**Computed densities of states near the Fermi level across crystals that contain nickel**

For 9 crystals that contain nickel, the densities of states near the Fermi level were calculated with PBEsol using SIESTA, and the results are given below. Before these calculations, all structures had been relaxed with r2SCAN. The column for mean atomic mass is derived from the formula alone.

```
crystal            mean atomic mass (u)  DOS within 0.2 eV of the Fermi level (states/eV per atom)
Al3NiCuPt (Amm2)                  66.38                                                        0.2
NiSi (Pnma)                       43.39                                                        0.3
NiRuSi4 (P4/mmm)                  45.35                                                        0.4
NiBiO3 (R-3c)                     63.13                                                        0.4
Ni3Sn3Bi (Cm)                    105.88                                                        0.5
NiCuPd2Sn4 (C2/m)                101.24                                                        0.5
In2NiAgAu (P3m1)                 118.63                                                        0.5
ZrNiSi2 (Pmc2_1)                  51.52                                                        0.6
Ti6AlNi (Pm-3)                    46.61                                                        1.4
```

In this table, density of states near the Fermi level and mean atomic mass show no clear relation.